This table gives 20 crystals that contain tellurium and their maximum atomic spin moment and density of states near the Fermi level. All values come from r2SCAN calculations run in VASP. The crystal structures had been relaxed with rev-vdW-DF2 before these calculations.

| crystal | max. spin moment of an atom (μB) | DOS within 0.2 eV of the Fermi level (states/eV per atom) |
|---|---|---|
| MnTeS (P-6m2) | 3.350 | 0.4 |
| Cr2SbTe2 (P6_3/mmc) | 3.152 | 0.3 |
| Cr2PtTe4Se2 (P3m1) | 3.148 | 0.4 |
| TaCrTe4 (P2/m) | 3.082 | 0.3 |
| Fe2TeSe (P4mm) | 2.534 | 0.6 |
| FeTe2 (P6_3/mmc) | 2.481 | 0.4 |
| VGe2SbTe5 (P3m1) | 2.318 | 0.4 |
| Mo2GeSnTe6 (R3) | 2.225 | 0.4 |
| FeTe2 (CdI2 type) | 2.025 | 1.0 |
| HfVTe4 (P2/m) | 1.777 | 0.3 |
| V2SbTe2 (P6_3/mmc) | 1.776 | 0.5 |
| ReTe2 (CdI2 type) | 1.547 | 0.6 |
| PtReTe4 (P2/m) | 1.307 | 0.5 |
| VMoTeSe3 (P3m1) | 1.203 | 0.2 |
| VReTe2Se2 (P-6m2) | 1.064 | 0.4 |
| Re2Te3Se (P3m1) | 1.027 | 0.5 |
| VWTe2S2 (P-6m2) | 0.965 | 0.3 |
| ReWTeSe3 (P3m1) | 0.908 | 0.3 |
| ReMoTeSe3 (P3m1) | 0.847 | 0.4 |
| Cr2TeSe (P4mm) | 0.392 | 0.5 |

These crystals show no clear trend in the density of states near the Fermi level with the maximum atomic spin moment. Of the crystals in the table, MnTeS has the largest maximum atomic spin moment, at 3.350 μB. Cr2TeSe has the smallest, at 0.392 μB.